Films that contain rhodium: surface energy and density of states near the Fermi level

This table gives calculated values of the surface energy and density of states near the Fermi level for 16 films that contain rhodium. All calculations were carried out with PBE in Quantum ESPRESSO.

```
crystal         crystal structure    film  surface energy (J/m²)  DOS within 0.2 eV of the Fermi level (states/eV per atom)
CuRh(11-20)               WC type   4.0 Å                    1.9                                                       1.37
RhRuO4(001)                P2_1/c  10.3 Å                    1.3                                                       0.50
RhRu(11-20)                  R-3m   4.0 Å                    2.6                                                       1.61
RhRe(110)                  P4/mmm   5.7 Å                    3.3                                                       1.58
PtRh(11-20)                  R-3m   6.9 Å                    2.1                                                       1.99
CoRh(10-10)                  R-3m   5.3 Å                    2.2                                                       1.49
HfRh3(111)             Cu3Au type   6.8 Å                    2.2                                                       1.16
Al4CuRh(100)                 I422  12.1 Å                    1.5                                                       0.44
LaRhSi3(100)                 I4mm   6.4 Å                    1.2                                                       0.43
RhBi(10-10)             NiAs type  10.9 Å                    0.7                                                       0.51
RhIrO4(010)                  Cmmm  12.9 Å                    1.1                                                       0.68
RhSi(010)                  P2_1/c   9.2 Å                    1.7                                                       0.31
Al3NiRhIr(110)               P4mm   4.2 Å                    1.8                                                       0.59
RhRu3(010)                   Pmmn   8.6 Å                    2.5                                                       1.33
Ni2Rh3(100)                  C2/m   3.8 Å                    2.1                                                       1.89
Al2PtRh(110)               P4/mmm   6.6 Å                    1.2                                                       0.33
```

The highest density of states near the Fermi level here is that of PtRh(11-20), 1.99 states/eV per atom, and the lowest is found for RhSi(010), 0.31 states/eV per atom. As the surface energy becomes higher, the density of states near the Fermi level mostly becomes higher too, with some exceptions.

RhSi(010) and RhBi(10-10) go against this tendency. The surface energy is higher for RhSi(010) (1.7 J/m²) than for RhBi(10-10) (0.7 J/m²), whereas the density of states near the Fermi level of RhSi(010), 0.31 states/eV per atom, is lower than that of RhBi(10-10), 0.51 states/eV per atom. Of the crystals in the table, 3 contain aluminium. Their mean density of states near the Fermi level is 0.45 states/eV per atom, whereas that of the rest is 1.14 states/eV per atom.